**Computed change in volume per atom and distance to the site's neighbours across point defects in crystals that contain zirconium**

Here we present change in volume per atom and distance to the site's neighbours for 10 point defects in crystals that contain zirconium, all calculated with SevenNet-l3i5 in SevenNet 0.13.0.

| crystal | crystal structure | defect | change in volume (%) | mean distance to neighbours (Å) |
|---|---|---|---|---|
| ZrTi3O8 | C222 | N-doped, cell of 36 atoms | 0.575 | 2.0107 |
| ZrHfAl4C5 | R3m | N-doped, cell of 33 atoms | -0.917 | 2.0545 |
| Zr2HfTiO8 | Cmmm | N-doped, cell of 24 atoms | 0.416 | 2.0869 |
| Zr2Hf3N5 | R-3m | C-doped, cell of 30 atoms | 0.561 | 2.2611 |
| ZrHfN2 | P-6m2 | 5.56% O, −1.2% biaxial strain in the (0001) plane | -0.108 | 2.2900 |
| SrZrB4C4 | P4/m | Y-doped, cell of 40 atoms | -1.586 | 2.6445 |
| ZrTiSeC | R3m | S-doped, cell of 28 atoms | -1.023 | 2.6841 |
| Zr3Ni3Sb4 | I-43d | Ir-doped, cell of 40 atoms | 1.007 | 2.7260 |
| ZrHfSi2 | Amm2 | Ga-doped, cell of 24 atoms | 0.813 | 2.7486 |
| ZrTi2Ga4 | I4/mmm | Nb-doped, cell of 28 atoms | -0.795 | 2.7664 |

Here the distance to the site's neighbours and the change in volume per atom appear largely unrelated. A similar distance to the site's neighbours does not mean a similar change in volume per atom: Ga-doped ZrHfSi2 and Nb-doped ZrTi2Ga4 have 2.7486 Å and 2.7664 Å, but 0.813 % and -0.795 %.